## Calculated net spin moment per atom, formation energy and lattice parameter a of crystals of space group Im-3

Listed below are 13 crystals of space group Im-3 together with their net spin moment per atom, formation energy and lattice parameter a. These values were obtained from calculations with PBE+U performed in VASP. The mean atomic mass required no calculation of the crystal and was obtained from the formula alone.

| crystal | mean atomic mass (u) | net moment per atom (μB) | formation energy (eV/atom) | a (Å) |
|---|---|---|---|---|
| LuMn3Cr4O12 | 37 | 1.20 | -2.415 | 7.46 |
| LiMn3Ni4O12 | 30 | 0.70 | -1.330 | 7.33 |
| NaMn3Co4O12 | 31 | 0.90 | -1.523 | 7.29 |
| EuFe4Sb12 | 108 | 0.30 | -0.182 | 9.21 |
| Mn3Ni4SnO12 | 36 | 0.84 | -1.390 | 7.38 |
| CaZr4Mn3O12 | 38 | 0.25 | -3.238 | 7.97 |
| MgNi3Ir4O12 | 58 | 0.40 | -1.191 | 7.55 |
| SrTi4Fe3O12 | 32 | 0.60 | -2.904 | 7.58 |
| LiMn3Fe4O12 | 29 | 1.50 | -1.714 | 7.46 |
| BaMn4Cu3O12 | 37 | 0.75 | -1.666 | 7.51 |
| NaMn4Co3O12 | 31 | 1.00 | -1.650 | 7.36 |
| BaCo3Ru4O12 | 46 | 0.05 | -1.549 | 7.58 |
| GdFe4P12 | 44 | 0.39 | -0.614 | 7.79 |

The net spin moment per atom and the lattice parameter a tended to move in opposite directions: where the net spin moment per atom was larger, the lattice parameter a was usually smaller. A comparison of LuMn3Cr4O12 and LiMn3Ni4O12 gave a contrary result: LuMn3Cr4O12 had a larger net spin moment per atom (1.20 μB, against 0.70 μB for LiMn3Ni4O12), but its lattice parameter a was larger (7.46 Å, against 7.33 Å). Separating the 8 crystals that contain manganese from the others gave a mean net spin moment per atom of 0.89 μB for the former and 0.35 μB for the latter.